# Results for crystals of four elements: maximum zone-centre phonon frequency without LO shift and density

We calculated the maximum zone-centre phonon frequency without LO shift and density of 14 crystals of four elements with PET-OMAD-S, using UPET. The results are collected in the table. Unlike the other columns, the mean atomic mass followed directly from the formula.

```
crystal	structure	max. phonon at Γ, no LO shift (cm⁻¹)	density (g/cm³)	mean atomic mass (u)
CaMgMo2N6	Cm	1493.7	4.1	34
TiWH2O6	R3	1311.9	6.6	33
V4AgBiO12	P-1	961.4	4.4	40
Al2Ga3AsN4	R3m	731.9	5.0	39
MgCdGe2O6	Pmn2_1	722.8	6.4	38
KLaTi2O6	Amm2	712.0	5.1	37
ZrTa2Nb2N5	I4/mmm	627.7	11.0	71
NaLiAl2Se4	P4/mmm	341.1	4.4	50
ZnPbSeS	Pmm2	320.5	6.4	96
ScHfGa2Mo2	Amm2	317.6	9.0	92
Cd4TeSeS2	Pm	266.7	5.4	90
Mg2ZnPbTe4	Cm	256.9	5.3	104
Pt2Ir2WMo3	Pmm2	241.2	17.5	156
K2Cu2TeSe	P4mm	162.2	4.7	69
```

The highest maximum zone-centre phonon frequency without LO shift in the table was found for CaMgMo2N6, at 1493.7 cm⁻¹. The lowest maximum zone-centre phonon frequency without LO shift was that of K2Cu2TeSe, at 162.2 cm⁻¹. As a tendency, a higher maximum zone-centre phonon frequency without LO shift went with a lower mean atomic mass in this table. An exception to this was found in ZnPbSeS compared with K2Cu2TeSe: 320.5 cm⁻¹ against 162.2 cm⁻¹ for the maximum zone-centre phonon frequency without LO shift, which is higher for ZnPbSeS, but 96 u against 69 u for the mean atomic mass, which is higher for ZnPbSeS. The mean maximum zone-centre phonon frequency without LO shift was 228.6 cm⁻¹ among the 3 crystals that contain tellurium and 707.4 cm⁻¹ among the rest.